We calculated the volume per atom, minimum optical phonon frequency and shear modulus of 10 crystals that contain boron with SevenNet-0, using SevenNet 0.13.0, and collected the results in the table below.

```
crystal      structure  volume per atom (Å³)  min. optical phonon at Γ (cm⁻¹)  shear modulus (GPa)
Fe2CoNiB2           Cm                 8.882                            144.3                   87
ZrHfB2          P4/mmm                14.484                            115.8                   79
Al2InB3N6         P3m1                 8.967                             69.6                   77
AlMoB3              Cm                10.310                            179.4                   75
ZrHfNi6B          P4mm                12.461                             75.0                   46
Ni3B              R-3c                 9.983                             64.8                   40
Al3BAs2P2           Pm                19.411                             77.8                   34
Al3BSb2As2        Pmm2                23.351                             57.8                   26
CaPt6B2         P6/mmm                16.833                             60.5                   24
RbZn2BBr2O3        R32                24.616                             31.9                   11
```

- Fe2CoNiB2 has the highest shear modulus in the table, at 87 GPa. RbZn2BBr2O3 has the lowest shear modulus, at 11 GPa.
- There is a clear tendency here. Where the shear modulus is higher, the minimum optical phonon frequency is usually higher too.
- ZrHfB2 and AlMoB3 go against this. ZrHfB2 has the higher shear modulus (79 GPa against 75 GPa), yet its minimum optical phonon frequency is lower (115.8 cm⁻¹ against 179.4 cm⁻¹).